# Computed volume per atom and formation energy for crystals that contain silicon

Below are PBEsol values of volume per atom and formation energy for 8 crystals that contain silicon, all calculated with GPAW.

| crystal | structure | volume per atom (Å³) | formation energy (eV/atom) |
|---|---|---|---|
| SiPb3 | P3m1 | 34.65 | 0.4331 |
| InAuSi | I4mm | 19.06 | 0.1413 |
| TaPtSi | half-Heusler | 17.56 | -0.3210 |
| Cs2SiPbO4 | P-3m1 | 16.89 | -1.0885 |
| Zr2TiSi3O12 | P2 | 15.87 | -2.9654 |
| TiMoSi2 | P2_1/m | 14.22 | -0.5841 |
| CoSi | P6/mmm | 12.30 | -0.5151 |
| Hf3Nb2SiN6 | P-3m1 | 10.57 | -1.2703 |

Hf3Nb2SiN6 sits at the bottom of the volume per atom range with 10.57 Å³, and SiPb3 at the top with 34.65 Å³. A larger volume per atom mostly goes with a higher formation energy, though not in every case. Cs2SiPbO4 runs against this trend: its volume per atom is larger than that of CoSi (16.89 Å³ against 12.30 Å³), yet its formation energy is lower (-1.0885 eV/atom against -0.5151 eV/atom). These results do not establish that every crystal listed can be made. Some exist only as computed structures.